### Computed density and volume per atom for crystals of three elements

Calculations with VASP at the PBE level yielded the density and volume per atom reported below for 12 crystals of three elements. The mean atomic mass is not a calculated result but follows directly from the chemical formula.

```json
[
  {"crystal": "Al3GaIr", "structure": "P4/mmm", "mean atomic mass (u)": 69, "density (g/cm³)": 5.2, "volume per atom (Å³)": 21.88},
  {"crystal": "La3MgTe2", "structure": "P6/mmm", "mean atomic mass (u)": 116, "density (g/cm³)": 3.5, "volume per atom (Å³)": 54.49},
  {"crystal": "KHfO2", "structure": "P-6m2", "mean atomic mass (u)": 62, "density (g/cm³)": 5.0, "volume per atom (Å³)": 20.54},
  {"crystal": "NaTa3O3", "structure": "Cm", "mean atomic mass (u)": 88, "density (g/cm³)": 11.3, "volume per atom (Å³)": 12.88},
  {"crystal": "LiHf4O3", "structure": "P-6m2", "mean atomic mass (u)": 96, "density (g/cm³)": 11.5, "volume per atom (Å³)": 13.83},
  {"crystal": "Sr3HfW", "structure": "Pm-3m", "mean atomic mass (u)": 125, "density (g/cm³)": 5.4, "volume per atom (Å³)": 38.77},
  {"crystal": "ZrWS5", "structure": "P4/mmm", "mean atomic mass (u)": 62, "density (g/cm³)": 6.1, "volume per atom (Å³)": 16.84},
  {"crystal": "Sn3PbS4", "structure": "Cm", "mean atomic mass (u)": 86, "density (g/cm³)": 5.5, "volume per atom (Å³)": 26.07},
  {"crystal": "TaVN2", "structure": "P4/mmm", "mean atomic mass (u)": 65, "density (g/cm³)": 10.8, "volume per atom (Å³)": 9.99},
  {"crystal": "PrCuAs2", "structure": "I4mm", "mean atomic mass (u)": 89, "density (g/cm³)": 6.7, "volume per atom (Å³)": 21.92},
  {"crystal": "Al2GaSb3", "structure": "P-4m2", "mean atomic mass (u)": 81, "density (g/cm³)": 5.8, "volume per atom (Å³)": 23.40},
  {"crystal": "HfWSi3", "structure": "P6/mmm", "mean atomic mass (u)": 89, "density (g/cm³)": 6.4, "volume per atom (Å³)": 23.29}
]
```

The volume per atom ranges from 9.99 Å³ for TaVN2 to 54.49 Å³ for La3MgTe2. In general, a larger volume per atom goes along with a lower density in this set.

Not all pairs follow the trend. For Al2GaSb3, the volume per atom is larger than for KHfO2 (23.40 Å³ against 20.54 Å³), while the density of Al2GaSb3 (5.8 g/cm³) is higher than that of KHfO2 (5.0 g/cm³). Despite a larger volume per atom, Al2GaSb3 is denser than KHfO2. The reason is the heavier average atom of Al2GaSb3, with a mean atomic mass of 81 u compared with 62 u for KHfO2. A further exception concerns LiHf4O3 and TaVN2: although LiHf4O3 has the larger volume per atom (13.83 Å³ against 9.99 Å³), its density of 11.5 g/cm³ is higher than the 10.8 g/cm³ found for TaVN2. The atoms of LiHf4O3 are heavier on average than those of TaVN2 (96 u against 65 u), and this outweighs the larger volume per atom of LiHf4O3, so that LiHf4O3 is the denser of the two. The 3 crystals that contain oxygen have a mean volume per atom of 15.75 Å³, while the remaining ones average 26.29 Å³.